Point defects in crystals that contain gold and their maximum shift of a host atom, defect formation energy and outward shift of the neighbours

Below you'll find maximum shift of a host atom, defect formation energy and outward shift of the neighbours for 18 point defects in crystals that contain gold. These are calculated values. I used UPET 0.3.1 with PET-MAD-S 1.6.

| crystal | crystal structure | defect | max. shift of a host atom (Å) | defect formation energy (eV) | mean outward shift of neighbours (Å) |
|---|---|---|---|---|---|
| Ag3Au | P-6m2 | Au-on-Ag antisite (next to 12 Ag), cell of 36 atoms | 0.007 | -0.05 | 0.01 |
| BaCaAu2Sb2 | P-3m1 | Ba vacancy, cell of 23 atoms | 0.048 | 3.99 | -0.01 |
| YAuPb | half-Heusler | Au-on-Y antisite, cell of 24 atoms | 0.057 | 3.65 | -0.06 |
| Au | I4/mmm | Au vacancy, +1.6% biaxial strain in the (001) plane, cell of 26 atoms | 0.058 | 0.49 | -0.06 |
| SrAu5 | P6/mmm | Au vacancy (8-fold site), cell of 53 atoms | 0.085 | 0.75 | -0.08 |
| MgAu | CsCl type | Au-on-Mg antisite, cell of 32 atoms | 0.089 | 2.09 | 0.09 |
| MgAuSn | half-Heusler | Sn vacancy, cell of 23 atoms | 0.101 | 1.87 | 0.10 |
| LiZn2Au | Heusler | Au-on-Zn antisite, cell of 32 atoms | 0.107 | 0.13 | 0.05 |
| AuSn2 | fluorite | Au vacancy, cell of 23 atoms | 0.131 | 0.70 | -0.13 |
| Al3CoAu | P3m1 | Al vacancy (9-fold site), cell of 29 atoms | 0.142 | 2.52 | -0.05 |
| Ga2Au | antifluorite | Au vacancy, cell of 23 atoms | 0.196 | 0.97 | -0.20 |
| Au2BiSbTe4 | P1 | Au vacancy (site 1 of 2), cell of 31 atoms | 0.198 | 0.01 | 0.04 |
| Al4CuAu | Cccm | Au vacancy, cell of 35 atoms | 0.200 | 1.50 | -0.16 |
| Y3Au4 | R-3 | Au vacancy (site 3 of 3), cell of 27 atoms | 0.216 | 1.97 | -0.02 |
| InAu2Sn2Sb | P-4m2 | Sb vacancy, cell of 23 atoms | 0.221 | 0.19 | 0.03 |
| Au2Bi | cubic Laves | Bi vacancy, cell of 23 atoms | 0.241 | 0.72 | -0.07 |
| La2Au5Pd5 | P-3m1 | Au vacancy (8-fold site), cell of 35 atoms | 0.308 | 0.62 | -0.15 |
| Ba3Au2 | R-3 | Ba vacancy (4-fold site), cell of 29 atoms | 0.531 | 1.54 | 0.32 |

There is no clear trend between defect formation energy and maximum shift of a host atom in these crystals. These are neutral defects. Their energies count atoms as exchanged with the pure elements.